### Maximum shift of a host atom and defect formation energy of palladium vacancies

The maximum shift of a host atom and defect formation energy given here for 16 palladium vacancies come from MACE-MPA-0 calculations in MACE.

\begin{tabular}{lrrrr}
\hline
crystal & crystal structure & defect & max. shift of a host atom (Å) & defect formation energy (eV) \\
\hline
Pd & fcc & Pd vacancy, cell of 26 atoms & 0.0 & 1.23 \\
Pd2Rh & CdI2 type & Pd vacancy, cell of 26 atoms & 0.0 & 1.24 \\
MgPd3 & I4/mmm & Pd vacancy (site 2 of 3), cell of 31 atoms & 0.1 & 1.27 \\
MnPd & CsCl type & Pd vacancy, cell of 31 atoms & 0.1 & 2.01 \\
Pd3Pt & Cu3Au type & Pd vacancy, cell of 31 atoms & 0.1 & 1.21 \\
BaPd2 & cubic Laves & Pd vacancy, cell of 23 atoms & 0.1 & 0.60 \\
Al2Pd3 & I4/mmm & Pd vacancy (14-fold site), cell of 24 atoms & 0.1 & 0.43 \\
PdPt & P4/mmm & Pd vacancy, cell of 31 atoms & 0.1 & 1.13 \\
TiPd5Si & P4/mmm & Pd vacancy (11-fold site), cell of 27 atoms & 0.1 & 1.92 \\
Pd2As & P-62m & Pd vacancy (11-fold site), cell of 26 atoms & 0.1 & -0.01 \\
Hf2Pd & antifluorite & Pd vacancy, cell of 23 atoms & 0.1 & 2.59 \\
LiGa2Pd & Heusler & Pd vacancy, cell of 31 atoms & 0.1 & 2.04 \\
NiPd2IrGe2 & P-4m2 & Pd vacancy, cell of 23 atoms & 0.1 & 1.05 \\
PdPtSiGe & Pmc2\_1 & Pd vacancy, cell of 31 atoms & 0.2 & 1.65 \\
Pd3Pb2S2 & R-3m & Pd vacancy, cell of 27 atoms & 0.3 & 0.62 \\
BaPdF4 & I4/mcm & Pd vacancy, cell of 23 atoms & 2.8 & 1.73 \\
\hline
\end{tabular}

The defect formation energy ranges from −0.01 eV for the Pd vacancy in Pd2As to 2.59 eV for the Pd vacancy in Hf2Pd. The maximum shift of a host atom and the defect formation energy show no clear relation in this table. Each defect is neutral, and its energy is for exchange of atoms with the pure elements.